For 9 crystals of four elements, the density and volume per atom were calculated with PBEsol using VASP 6.6.1, and the results are collected in the table below. Whereas the other quantities were calculated, the mean atomic mass is fixed by the chemical formula.

<table>
<tr><th>crystal</th><th>structure</th><th>density (g/cm³)</th><th>mean atomic mass (u)</th><th>volume per atom (Å³)</th></tr>
<tr><td>Ti2MnFeO6</td><td>R3</td><td>4.9</td><td>30.3</td><td>10.32</td></tr>
<tr><td>Ag2AuAsS4</td><td>P-42m</td><td>5.9</td><td>77.0</td><td>21.81</td></tr>
<tr><td>Sb2As2Te3Se3</td><td>C2/m</td><td>6.1</td><td>101.3</td><td>27.77</td></tr>
<tr><td>YGa3In2N6</td><td>P3m1</td><td>6.1</td><td>51.0</td><td>13.78</td></tr>
<tr><td>La2CdGeO6</td><td>P4/mmm</td><td>7.1</td><td>55.9</td><td>13.05</td></tr>
<tr><td>Ga2Tl2Te3Se</td><td>Fmm2</td><td>7.3</td><td>126.2</td><td>28.54</td></tr>
<tr><td>LaPdRuSn2</td><td>I-4m2</td><td>8.9</td><td>116.8</td><td>21.85</td></tr>
<tr><td>HfTiVN3</td><td>P3m1</td><td>9.1</td><td>53.2</td><td>9.73</td></tr>
<tr><td>AlGa2Au3O6</td><td>C2/m</td><td>10.1</td><td>71.1</td><td>11.67</td></tr>
</table>

The volume per atom ranges from 9.73 Å³ for HfTiVN3 to 28.54 Å³ for Ga2Tl2Te3Se. Crystals with a higher mean atomic mass tend to have a larger volume per atom as well, although the relation is not strict. Compared with YGa3In2N6, AlGa2Au3O6 has the higher mean atomic mass (71.1 u against 51.0 u) and nevertheless the smaller volume per atom (11.67 Å³ against 13.78 Å³), contrary to the tendency. A mean volume per atom of 11.68 Å³ is found for the 3 crystals that contain oxygen, compared with 20.58 Å³ for the rest of the table.